**Computed volume per atom and density for a set of crystals that contain niobium**

The following table collects volume per atom and density for 14 crystals that contain niobium. These are calculated values, obtained with PET-MAD-S 1.6 using UPET. The column with the mean atomic mass is not calculated. Its values follow from the formula of each crystal.

| crystal | structure | mean atomic mass (u) | volume per atom (Å³) | density (g/cm³) |
|---|---|---|---|---|
| NbW2Mo | Cmm2 | 139 | 16.389 | 14.1 |
| TaNbCN | R3m | 75 | 11.136 | 11.2 |
| Ta2NbGe6 | C222 | 99 | 15.999 | 10.3 |
| TaNb3N4 | Cmmm | 64 | 10.766 | 9.9 |
| TiTaNbN3 | C2/c | 61 | 10.295 | 9.8 |
| TaNb3C4 | C2/m | 63 | 11.302 | 9.3 |
| HfNb7C2N6 | Pmm2 | 59 | 11.009 | 8.8 |
| Nb5N6 | P6_3/mcm | 50 | 11.144 | 7.4 |
| TiNb2N3 | C2/m | 46 | 10.339 | 7.4 |
| Zr2TaNbSi4 | Pmmm | 71 | 17.042 | 6.9 |
| Nb4AsP3 | P1 | 67 | 16.377 | 6.8 |
| NbAl4Ag2Mo | Pmm2 | 64 | 15.996 | 6.7 |
| Ti6NbN7 | R-3m | 34 | 9.707 | 5.8 |
| NbTlF8 | Amm2 | 45 | 13.577 | 5.5 |

Crystals with a larger volume per atom tend to have a higher mean atomic mass as well. We should not read too much into this tendency. For NbTlF8 the volume per atom is 13.577 Å³ and for TaNb3N4 it is 10.766 Å³, so NbTlF8 has the larger volume per atom. Its mean atomic mass, however, is lower, at 45 u against 64 u. The volume per atom ranges from 9.707 Å³ for Ti6NbN7 to 17.042 Å³ for Zr2TaNbSi4.